# Formation energy, mean nearest-neighbour distance and bulk modulus of crystals that contain tin

For 15 crystals that contain tin, the formation energy, mean nearest-neighbour distance and bulk modulus were calculated with MACE-MPA-0+D3(BJ) in MACE 0.3.16, and the results are collected below. Unlike the other columns, the mean atomic mass is not calculated but taken from the chemical formula.

| crystal | structure | formation energy (eV/atom) | mean atomic mass (u) | mean nearest-neighbour distance (Å) | bulk modulus (GPa) |
|---|---|---|---|---|---|
| CaSn3S4 | Pm-3m | −0.9774 | 65.6 | 2.88 | 61.51 |
| SiSn4Se10 | P-3m1 | −0.3740 | 86.2 | 2.67 | 28.87 |
| Sn5Se2S8 | P-3m1 | −0.5172 | 67.2 | 2.60 | 37.54 |
| TiSn2Se3S3 | P3m1 | −0.7124 | 68.7 | 2.57 | 33.05 |
| PtSnS4 | P3m1 | −0.4940 | 73.7 | 2.48 | 54.21 |
| Ba4ZrTiSn2O12 | I4/mmm | −2.9223 | 55.9 | 2.22 | 147.34 |
| Sr2ZrSnO6 | Amm2 | −2.9515 | 48.1 | 2.20 | 143.20 |
| Sr2ZrSnO6 | C2/m | −3.0168 | 48.1 | 2.16 | 151.58 |
| La2CdSnO6 | P2_1/c | −2.6599 | 60.5 | 2.16 | 130.11 |
| Na4Zn2GeSnO8 | P-1 | −1.8441 | 33.9 | 2.10 | 109.99 |
| Sc2ZnSnO6 | P-6m2 | −2.5544 | 37.0 | 2.02 | 151.91 |
| Li4Sn2SO5 | Cm | −1.7791 | 31.4 | 1.99 | 54.17 |
| Li8SnO6 | P6_3cm | −2.0310 | 18.0 | 1.95 | 82.50 |
| Si4SnC5 | R3m | −0.0309 | 29.1 | 1.90 | 200.87 |
| SiGe2SnO8 | Imm2 | −2.0861 | 35.0 | 1.85 | 225.62 |

Crystals with a larger mean nearest-neighbour distance tend to have a lower bulk modulus. One exception is Ba4ZrTiSn2O12, which has a larger mean nearest-neighbour distance than Li4Sn2SO5 (2.22 Å against 1.99 Å) but a higher bulk modulus (147.34 GPa against 54.17 GPa). For Sc2ZnSnO6 and Li4Sn2SO5, the mean nearest-neighbour distances nearly agree at 2.02 Å and 1.99 Å, while the bulk moduli, 151.91 GPa and 54.17 GPa, are clearly apart. Averaged over the 3 crystals that contain selenium, the bulk modulus comes to 33.15 GPa. For the remaining crystals the mean is 126.08 GPa. These results say nothing about whether every crystal listed can be synthesised, and some are known only as computed structures.